**Mean nearest-neighbour distance, c-axis thermal expansion coefficient at 300 K, Young's modulus and elastic constant C13 across crystals of space group R-3m that contain oxygen**

Here are 14 crystals of space group R-3m that contain oxygen with their mean nearest-neighbour distance, c-axis thermal expansion coefficient at 300 K, Young's modulus and elastic constant C13. The values come from PET-OMAD-S calculations run in UPET.

```
crystal,mean nearest-neighbour distance (Å),c-axis thermal expansion coefficient at 300 K (×10⁻⁶/K),Young's modulus (GPa),C13 (GPa)
KYO2,2.409,29.29,129.1,31.43
SrHgO2,2.093,2.24,43.3,49.35
CaMgO2,2.217,8.40,207.5,67.38
CoPdO2,1.908,4.36,229.5,146.87
NaYO2,2.337,25.72,121.0,33.56
KTlO2,2.418,26.76,87.4,42.21
KScO2,2.277,14.62,158.6,40.31
CaHgO2,2.055,3.06,73.9,52.48
LiCoO2,1.950,18.95,225.0,59.88
LiGaO2,2.036,16.50,189.5,37.58
NaTlO2,2.345,32.75,100.2,38.42
BaHgO2,2.137,1.03,35.7,42.17
KLaO2,2.555,9.23,169.1,22.15
MgZnO2,2.112,12.44,224.2,97.40
```

Crystals with a higher elastic constant C13 mostly have a smaller mean nearest-neighbour distance, though not in every case. It doesn't hold for CaMgO2 and LiGaO2. With 67.38 GPa against 37.58 GPa, CaMgO2 has the higher elastic constant C13 of the two, yet its mean nearest-neighbour distance (2.217 Å) is larger than that of LiGaO2 (2.036 Å). A further case is KTlO2 versus NaYO2: with 42.21 GPa against 33.56 GPa, KTlO2 has a higher elastic constant C13, but with 2.418 Å against 2.337 Å, its mean nearest-neighbour distance is larger. For the 4 crystals that contain potassium, the mean elastic constant C13 is 34.02 GPa. For all the others it is 62.51 GPa. The series KScO2 40.31 GPa, KYO2 31.43 GPa, KLaO2 22.15 GPa swaps one element for the next one down its group, and each swap lowers the elastic constant C13.